### Calculated minimum direct gap, volume per atom and density of crystals of space group R3m

Using SIESTA with AM05, we computed minimum direct gap, volume per atom and density for 13 crystals of space group R3m. The values follow.

\begin{tabular}{lrrr}
\hline
crystal & minimum direct gap (eV) & volume per atom (Å³) & density (g/cm³) \\
\hline
Mg3ZnO4 & 2.523 & 9.687 & 4.33 \\
SiC & 2.826 & 10.545 & 3.16 \\
CaTiO3 & 2.975 & 11.546 & 3.91 \\
InGaZnO4 & 1.242 & 11.897 & 6.26 \\
SrTiO3 & 2.348 & 11.911 & 5.12 \\
BaTiO3 & 2.747 & 12.889 & 6.01 \\
SrZrO3 & 3.699 & 14.219 & 5.30 \\
MgZn4Se2S3 & 1.661 & 21.853 & 4.10 \\
MgPbSeS & 1.206 & 23.498 & 6.05 \\
MgCdS2 & 2.017 & 24.308 & 3.43 \\
MgHgS2 & 0.927 & 24.521 & 4.89 \\
Cd2SeS & 0.802 & 27.128 & 5.14 \\
Pb2TeSe & 1.268 & 41.826 & 6.16 \\
\hline
\end{tabular}

The largest minimum direct gap belongs to SrZrO3 (3.699 eV), the smallest to Cd2SeS (0.802 eV). A larger volume per atom mostly goes with a smaller minimum direct gap. Compared with Mg3ZnO4, SrZrO3 has a larger volume per atom (14.219 Å³, 9.687 Å³) and still a larger minimum direct gap (3.699 eV, 2.523 eV).